**Results for crystals that contain calcium: shear modulus, volume per atom and elastic constant C11**

This table gives the shear modulus, volume per atom and elastic constant C11 of 10 crystals that contain calcium. All values were calculated with rigid-ion Morse using LAMMPS 22 Jul 2025.

\begin{tabular}{lrrrr}
\hline
crystal & structure & shear modulus (GPa) & volume per atom (Å³) & C11 (GPa) \\
\hline
BaCaZr2O6 & P4/mmm & 98 & 14.393 & 398.0 \\
Ca2TiSnO6 & P4/mmm & 99 & 12.187 & 301.8 \\
CaZnFe4O8 & R3m & 63 & 10.900 & 278.2 \\
Ba4CaSn5O15 & P4/mmm & 91 & 13.821 & 272.9 \\
CaO & rock salt & 66 & 13.608 & 269.2 \\
CaZn3O4 & R-3m & 87 & 10.111 & 263.9 \\
CaZn2O3 & I4/mmm & 49 & 10.971 & 234.6 \\
Ca3TiCoO6 & R-3c & 56 & 12.194 & 180.5 \\
Sr4CaO5 & I4/m & 45 & 16.315 & 167.6 \\
Ba4CaO5 & I4/m & 33 & 19.276 & 131.6 \\
\hline
\end{tabular}

In general, the shear modulus is higher where the elastic constant C11 is higher, though not in every case. For CaZnFe4O8 and CaZn3O4, the trend is reversed: CaZnFe4O8 has the higher elastic constant C11 of the two (278.2 GPa and 263.9 GPa), but the shear modulus of CaZnFe4O8 (63 GPa) is lower than that of CaZn3O4 (87 GPa). In this set, the elastic constant C11 is highest for BaCaZr2O6 and lowest for Ba4CaO5.